For 9 crystals of space group C2/m, the density and mean nearest-neighbour distance were calculated in VASP with PBE. The results are tabulated here. The column of mean atomic mass comes from the chemical formula alone.

```
crystal	mean atomic mass (u)	density (g/cm³)	mean nearest-neighbour distance (Å)
Cs2Ni2PdSe4	89.5	5.1	2.67
Ga2Pd3Sb2	100.3	8.2	2.57
NbW2Mo2	130.5	13.3	2.74
Mg9ZnCd2O12	29.2	4.7	2.14
Ni5Pd	66.6	9.4	2.49
Cd2Bi2O7	68.6	6.5	2.09
Ca4ScNbSe8	66.4	4.0	2.69
Mg2As2O7	28.2	3.8	1.78
Li4Sc2TaNbS8	40.5	4.0	2.54
```

- A higher density mostly goes with a higher mean atomic mass in this table.
- Ni5Pd runs against this: its density is higher than that of Cs2Ni2PdSe4 (9.4 g/cm³ against 5.1 g/cm³), yet its mean atomic mass is lower (66.6 u against 89.5 u).
- Cs2Ni2PdSe4 is the less dense of the two although its atoms are heavier. The reason is the volume per atom: 29.42 Å³ for Cs2Ni2PdSe4 against 11.74 Å³ for Ni5Pd.
- Of all entries, NbW2Mo2 shows the highest density (13.3 g/cm³) and Mg2As2O7 the lowest density (3.8 g/cm³).

As a rule PBE gives slightly larger volumes than experiment, hence slightly lower densities.